Below are the density and volume per atom for 8 crystals of space group Cmcm, calculated with CHGNet 0.3.0 as implemented in the chgnet package. The mean atomic mass given in the table is derived from the formula alone.

| crystal | density (g/cm³) | volume per atom (Å³) | mean atomic mass (u) |
|---|---|---|---|
| MgSiO3 | 4.000 | 8.335 | 20 |
| LiMgVO4 | 3.086 | 11.238 | 21 |
| V3GeN | 6.646 | 11.967 | 48 |
| NaMgVO4 | 3.091 | 12.448 | 23 |
| InPO4 | 4.588 | 12.654 | 35 |
| Nb3N5 | 5.458 | 13.263 | 44 |
| CePtSi2 | 8.682 | 18.714 | 98 |
| KZrCuS3 | 3.640 | 22.052 | 48 |

KZrCuS3 has the largest volume per atom in the table at 22.052 Å³, while MgSiO3 has the smallest at 8.335 Å³. As a rough rule in this table, the volume per atom is larger for crystals whose mean atomic mass is higher, although not every pair follows it. This does not hold for V3GeN and InPO4: the mean atomic mass of V3GeN is higher (48 u compared with 35 u), but its volume per atom is smaller, 11.967 Å³ against 12.654 Å³.

Calculations like these do not tell us whether all of these crystals can actually be made, and some of them exist only on paper.